Calculated mean nearest-neighbour distance and density of crystals of space group Cm that contain boron

The table below lists mean nearest-neighbour distance and density for 8 crystals of space group Cm that contain boron. All values were calculated at the PBEsol level with VASP 6.6.1.

| crystal | mean nearest-neighbour distance (Å) | density (g/cm³) |
|---|---|---|
| Al4GaB3Sb8 | 2.42 | 5.0 |
| VCrB2 | 1.97 | 6.1 |
| Al2B2PN3 | 1.61 | 2.9 |
| InB2PN2 | 1.57 | 3.6 |
| AlIn2BSbAs3 | 2.36 | 5.2 |
| Ta3V3B8 | 2.00 | 9.9 |
| Al2B2AsN3 | 1.63 | 3.4 |
| Al2B2SbN3 | 1.68 | 3.7 |

The largest mean nearest-neighbour distance in the table belongs to Al4GaB3Sb8 (2.42 Å), the smallest to InB2PN2 (1.57 Å). The density and the mean nearest-neighbour distance broadly rise together: a higher density usually comes with a larger mean nearest-neighbour distance. The tendency does not hold for VCrB2 compared with Al4GaB3Sb8. With a higher density (6.1 g/cm³, against 5.0 g/cm³ for Al4GaB3Sb8), VCrB2 has a smaller mean nearest-neighbour distance, 1.97 Å against 2.42 Å. In the series Al2B2PN3 1.61 Å, Al2B2AsN3 1.63 Å, Al2B2SbN3 1.68 Å, where one element is replaced by the next heavier member of its group, the mean nearest-neighbour distance rises monotonically.